**Calculated minimum direct gaps for crystals that contain aluminium**

For 11 crystals that contain aluminium, the table gives the minimum direct gaps as calculated with HSE06@PBE using GPAW 26.7.0. Before these calculations, the structures had been relaxed with PBEsol. Unlike the other columns, the mean atomic mass follows directly from the formula.

```
crystal,structure,mean atomic mass (u),minimum direct gap (eV)
Al2Te3,R3,87.35,1.5
AlIn2N3,Imm2,49.77,1.6
Al2GaSb3,Imm2,81.49,1.6
Al2InAs3,Imm2,65.59,1.8
AlBSbP,P3m1,47.63,1.9
Al4Ga4As5P3,Pm,53.40,1.9
Al2Se3,R3,58.18,2.1
Al2InP3,Imm2,43.62,2.3
AlBPN,R3m,20.69,2.5
Al2GaInO6,P-6m2,33.45,3.7
YAl6GaN8,Pm,27.04,4.6
```

The minimum direct gap ranges from 1.5 eV for Al2Te3 to 4.6 eV for YAl6GaN8. Where the mean atomic mass is higher, the minimum direct gap is usually smaller.

Al2Se3 has a higher mean atomic mass than AlIn2N3 (58.18 u against 49.77 u). Its minimum direct gap, at 2.1 eV, is nevertheless larger than the 1.6 eV of AlIn2N3. Crystals that contain gallium, 4 in number, average 3.0 eV in minimum direct gap. The remaining ones average 2.0 eV.